Ionisation energy and effective electron mass for a set of single layers

We computed the ionisation energy and effective electron mass of 11 single layers with r2SCAN in GPAW 26.7.0. The values are listed below. Before these calculations, the structures were relaxed with a different method, PBEsol.

| crystal | ionisation energy (eV) | electron mass (mₑ) |
|---|---|---|
| ZnSiCl6 | 7.9 | 2.56 |
| ZnPbCl6 | 8.3 | 1.67 |
| NaBiCl4 | 7.8 | 0.60 |
| AgBiCl4 | 6.5 | 0.55 |
| LiBiCl4 | 7.7 | 0.52 |
| HfSeS | 6.0 | 0.38 |
| HgSbSe2S | 6.0 | 0.19 |
| BaSb2Te4 | 5.5 | 0.13 |
| PbSb2Te4 | 5.2 | 0.11 |
| GeSb2Te4 | 4.9 | 0.11 |
| SnSb2Te4 | 4.9 | 0.09 |

Looking down the table, one sees that the ionisation energy mostly follows the effective electron mass: crystals with a larger effective electron mass usually have a higher ionisation energy. The trend does not hold for ZnSiCl6 and ZnPbCl6. Although ZnSiCl6 has the larger effective electron mass of the two (2.56 mₑ against 1.67 mₑ), its ionisation energy is lower than that of ZnPbCl6 (7.9 eV against 8.3 eV). The effective electron mass ranges from 0.09 mₑ for SnSb2Te4 to 2.56 mₑ for ZnSiCl6.